## Calculated change in volume per atom, substitution energy and distance to the site's neighbours for point defects in crystals that contain carbon

MACE-MPA-0 calculations with MACE 0.3.16 were performed for 13 point defects in crystals that contain carbon, and the resulting change in volume per atom, substitution energy and distance to the site's neighbours are given in the table.

| crystal | crystal structure | defect | change in volume (%) | substitution energy (eV) | mean distance to neighbours (Å) |
|---|---|---|---|---|---|
| C | diamond | Be-doped, cell of 54 atoms | 0.76 | 4.8 | 1.650 |
| CaCdC2O6 | R-3 | Lu-doped, cell of 40 atoms | −1.74 | −0.9 | 2.232 |
| Si3C | P3m1 | Al-doped, cell of 32 atoms | 7.99 | 1.7 | 2.393 |
| TaSiC2 | P-4m2 | N-doped, cell of 32 atoms | −0.58 | −1.9 | 1.976 |
| HfNb3C2N2 | P-6m2 | B-doped, cell of 32 atoms | 0.78 | 1.3 | 2.292 |
| ZrSiC2 | R3m | Hf-doped, cell of 28 atoms | −0.09 | −0.3 | 2.127 |
| Ge7C | P-43m | O-doped, cell of 32 atoms | 2.41 | −3.1 | 2.265 |
| SnC | P3m1 | N-doped, cell of 24 atoms | 0.40 | −0.9 | 1.465 |
| Si4SnC5 | Cm | N-doped, cell of 30 atoms | −0.58 | −1.5 | 1.848 |
| TiSiC2 | P3m1 | P-doped, cell of 36 atoms | 2.04 | −0.3 | 2.289 |
| SiC | Cm | B-doped, cell of 32 atoms | −2.08 | 0.9 | 1.754 |
| TiTa2C3 | P-3m1 | N-doped, cell of 24 atoms | −0.36 | −1.2 | 2.224 |
| Zr2InC | P6_3/mmc | Zn-doped, cell of 32 atoms | −0.69 | 0.6 | 3.245 |

Among the crystals listed, Be-doped C exhibits the highest substitution energy, at 4.8 eV, while O-doped Ge7C exhibits the lowest, at −3.1 eV. The change in volume per atom and the substitution energy of the listed crystals do not appear to be correlated in any clear way.

Only neutral defects are included, and the pure elements are taken as the reservoir for exchanged atoms.